### Maximum atomic spin moments: results for crystals of space group P4/mmm

This table covers 11 crystals of space group P4/mmm. Listed are maximum atomic spin moments, calculated at the PW91 level with SIESTA 5.4.2. Geometries come from an earlier relaxation with PBE. Mean atomic mass is taken from the formula and is not an output of the calculations.

```
crystal     max. spin moment of an atom (μB)  mean atomic mass (u)
Ba2ZrMnO6                              2.845                 51.68
Fe3Co2Pd                               2.988                 65.30
TiAlCo2                                0.540                 48.18
Fe2NiCuPt4                             3.245                126.78
Fe5Pd3Rh2                              3.097                 80.43
Sr2NbRuO6                              0.879                 46.52
FeNiPt2                                3.227                126.17
TiTaPb2O6                              0.240                 73.92
FePt3                                  3.337                160.27
MnFeBi2O6                              3.285                 62.47
Fe3Co2Ni                               2.858                 57.35
```

Crystals with a higher mean atomic mass mostly have a larger maximum atomic spin moment as well. Fe5Pd3Rh2 and MnFeBi2O6 run against this tendency. Fe5Pd3Rh2 has the higher mean atomic mass, 80.43 u against 62.47 u, yet its maximum atomic spin moment is smaller: 3.097 μB against 3.285 μB. Of the crystals, 7 contain iron. Their maximum atomic spin moment averages 3.148 μB, against 1.126 μB for the remainder.